## Calculated effective electron mass and formation energy of crystals that contain lithium

We calculated the effective electron mass and formation energy of 14 crystals that contain lithium. The calculations used r2SCAN and were run in VASP.

| crystal | electron mass (mₑ) | formation energy (eV/atom) |
|---|---|---|
| LiAlSe2 (R3m) | 0.21 | −1.143 |
| Li6VBr8 (Fm-3m) | 1.27 | −1.764 |
| LiGaNiCl6 (P-31c) | 1.60 | −1.284 |
| Li6VBr2Cl6 (Fm-3m) | 1.55 | −1.933 |
| LiScAg2Cl6 (Fm-3m) | 0.39 | −1.420 |
| LiTaO3 (P4/mbm) | 0.46 | −2.871 |
| LiTaSe3 (R3c) | 0.47 | −0.932 |
| Li2TaBiO6 (R3) | 0.71 | −2.162 |
| LiMoBiO6 (Imma) | 0.99 | −1.555 |
| BaLiTiNbO6 (F-43m) | 0.52 | −3.055 |
| Li2AlInSe4 (I-4) | 0.30 | −1.160 |
| Li2AlGaO4 (Pc) | 0.46 | −2.637 |
| Li4HfCO6 (C2) | 1.55 | −2.416 |
| Li4ZrCO6 (C2) | 1.52 | −2.388 |

In this table, the formation energy and the effective electron mass show no clear relation. LiGaNiCl6 has the largest effective electron mass in the table, 1.60 mₑ. LiAlSe2 has the smallest, 0.21 mₑ. Whether every crystal in this list can be made is not shown by these calculations. Some are known only on paper.